### Maximum atomic spin moments of crystals of four elements

We ran r2SCAN calculations in VASP for 15 crystals of four elements. The table shows the resulting maximum atomic spin moments. Structure relaxation was a separate step. It used another method, PBE+U. The mean atomic mass is taken from the formula. It is not a result of the calculations.

```
crystal       structure  max. spin moment of an atom (μB)  mean atomic mass (u)
LiAlCoF6          P-31c                              2.79                    23
VMnP2O8          P2_1/m                              4.49                    25
MgMn3ZnO8        P6_3mc                              2.91                    29
CdCo2B2O7           R3c                              2.96                    30
MgMn4CoO8          F222                              3.73                    31
BaMn4Zn3O12        Im-3                              2.95                    37
Ba3Fe2Si4O14         C2                              4.09                    37
CsK2Mn2F7        I4/mmm                              4.60                    38
Sr4Cr3MoO12      P4/mmm                              2.66                    40
FeSbO2F2           C2/c                              4.19                    41
MnZnCdO4         P4_122                              2.95                    42
Mn2Sn4Sb2O13       Imm2                              2.92                    49
CoAgSn2O6          C222                              2.96                    50
Cs4MnCu3F12       Im-3m                              4.35                    50
CsBaVO3            Cmce                              1.70                    62
```

Of all crystals in the table, CsK2Mn2F7 has the largest maximum atomic spin moment (4.60 μB). CsBaVO3 has the smallest maximum atomic spin moment (1.70 μB). In this table, mean atomic mass and maximum atomic spin moment show no clear relation.